The density, band gap and volume per atom of 12 crystals of space group Pmn2_1 that contain oxygen were calculated with PBEsol, using Quantum ESPRESSO, and are given in the table.

| crystal | density (g/cm³) | band gap (eV) | volume per atom (Å³) |
|---|---|---|---|
| RhIrO4 | 9.5 | 0.0 | 10.44 |
| TaNbO4 | 8.0 | 0.0 | 11.69 |
| VWO4 | 7.4 | 0.0 | 11.20 |
| CuAgSb2O4 | 7.0 | 0.2 | 14.24 |
| RuSO | 6.9 | 1.3 | 11.93 |
| YTi2AuO6 | 6.8 | 1.2 | 11.70 |
| TaNbO5 | 6.1 | 2.1 | 13.76 |
| TiRuO4 | 5.7 | 0.0 | 10.37 |
| FeHO2 | 5.4 | 0.0 | 6.82 |
| AlGaO3 | 3.4 | 2.5 | 14.17 |
| Li3AsO4 | 3.1 | 4.2 | 10.53 |
| Li3VO4 | 2.7 | 4.0 | 10.49 |

A larger band gap generally goes with a lower density here, though not in every case. RuSO and FeHO2 go against this: RuSO has the larger band gap (1.3 eV against 0.0 eV) but the higher density (6.9 g/cm³ against 5.4 g/cm³). CuAgSb2O4 and TiRuO4 give another counterexample. The band gap of CuAgSb2O4, 0.2 eV, is larger than the 0.0 eV of TiRuO4, while the density of CuAgSb2O4, 7.0 g/cm³, is higher than the 5.7 g/cm³ of TiRuO4.